## Crystals with the cubic perovskite structure: band gap, elastic constant C12, elastic constant C11 and Young's modulus

This table gathers 10 crystals with the cubic perovskite structure and gives the band gap, elastic constant C12, elastic constant C11 and Young's modulus of each, as r2SCAN predicts them in the unnamed code.

| crystal | band gap (eV) | C12 (GPa) | C11 (GPa) | Young's modulus (GPa) |
|---|---|---|---|---|
| LiTaO3 | 2.9 | 78.22 | 485 | 288.92 |
| NaTaO3 | 2.8 | 78.17 | 483 | 306.77 |
| KTaO3 | 2.6 | 82.84 | 462 | 333.97 |
| TaAgO3 | 2.4 | 108.10 | 464 | 266.02 |
| BaSiO3 | 2.3 | 162.73 | 290 | 337.65 |
| BaTiO3 | 2.2 | 113.71 | 315 | 292.65 |
| CaGeO3 | 1.7 | 127.58 | 362 | 334.62 |
| BaGeO3 | 0.0 | 116.96 | 276 | 296.99 |
| BaTiS3 | 0.0 | 53.40 | 134 | 108.85 |
| BaTiSe3 | 0.0 | 48.28 | 102 | 77.66 |

The mean band gap reaches 2.7 eV in the 4 crystals that contain tantalum and 1.0 eV in the remaining crystals. Crystals with a larger band gap mostly have a higher elastic constant C11 as well. The trend does not hold for BaSiO3 and CaGeO3. The band gap of BaSiO3 (2.3 eV) exceeds that of CaGeO3 (1.7 eV), while the elastic constant C11 of BaSiO3 (290 GPa) is lower than the 362 GPa of CaGeO3.